### Effective electron mass, minimum optical phonon frequency and band gap of crystals of space group I4mm

This table shows the effective electron mass, minimum optical phonon frequency and band gap of 8 crystals of space group I4mm. None of the values is measured: all were calculated in VASP 6.6.1 with PBEsol.

\begin{tabular}{lrrr}
\hline
crystal & electron mass (mₑ) & min. optical phonon at Γ (cm⁻¹) & band gap (eV) \\
\hline
SrLaGaO4 & 0.643 & 91.5 & 3.256 \\
LaLuMgO4 & 0.542 & -124.6 & 2.810 \\
KNa2LiO2 & 0.373 & 52.8 & 1.692 \\
Hg2IBr & 0.230 & 26.4 & 1.382 \\
BaSn2PbO6 & 0.209 & -81.0 & 0.949 \\
Na2TlAgO2 & 0.781 & 39.5 & 0.712 \\
YScInN3 & 0.274 & 108.2 & 0.561 \\
Pb5Te2SeS2 & 0.656 & -49.0 & 0.453 \\
\hline
\end{tabular}

No clear connection between the minimum optical phonon frequency and the effective electron mass can be seen among the crystals listed. Among the crystals in the table, Na2TlAgO2 has the largest effective electron mass (0.781 mₑ), and BaSn2PbO6 has the smallest effective electron mass (0.209 mₑ). Band gaps calculated with PBEsol are usually smaller than measured ones. When reading the phonon frequencies in the table, keep in mind that a negative number marks an imaginary frequency. A structure with an imaginary frequency is not stable in that form.